# Calculated density of states near the Fermi level, formation energy, mean nearest-neighbour distance and Fermi velocity of crystals with the Heusler structure that contain tin

Using GPAW 26.7.0 at the PBEsol level, we obtain the density of states near the Fermi level, formation energy, mean nearest-neighbour distance and Fermi velocity of 11 crystals with the Heusler structure that contain tin, listed in the table.

| crystal | DOS within 0.2 eV of the Fermi level (states/eV per atom) | formation energy (eV/atom) | mean nearest-neighbour distance (Å) | mean Fermi velocity (×10⁵ m/s) |
|---|---|---|---|---|
| Cu2AuSn | 0.26 | -0.0147 | 2.719 | 11.03 |
| NiCu2Sn | 0.42 | 0.0031 | 2.590 | 7.61 |
| NiAg2Sn | 0.50 | 0.1403 | 2.766 | 6.52 |
| Ni2AuSn | 0.52 | -0.1507 | 2.647 | 6.72 |
| In2NiSn | 0.55 | 0.2852 | 2.993 | 6.00 |
| Ni2PtSn | 0.58 | -0.2521 | 2.610 | 5.74 |
| Ni2PdSn | 0.59 | -0.2619 | 2.602 | 5.66 |
| Co2CuSn | 0.85 | 0.0351 | 2.536 | 2.50 |
| VFe2Sn | 1.07 | -0.0774 | 2.560 | 1.44 |
| Ni2WSn | 1.11 | 0.1712 | 2.620 | 2.74 |
| Ni2RuSn | 1.23 | 0.0612 | 2.585 | 1.58 |

In2NiSn has the largest mean nearest-neighbour distance in the table (2.993 Å), and Co2CuSn has the smallest mean nearest-neighbour distance (2.536 Å). Crystals with a larger mean nearest-neighbour distance mostly have a higher Fermi velocity as well. A comparison of In2NiSn and NiCu2Sn runs against this tendency. In2NiSn has the larger mean nearest-neighbour distance of the two (2.993 Å against 2.590 Å), while its Fermi velocity (6.00 ×10⁵ m/s) is lower than that of NiCu2Sn (7.61 ×10⁵ m/s).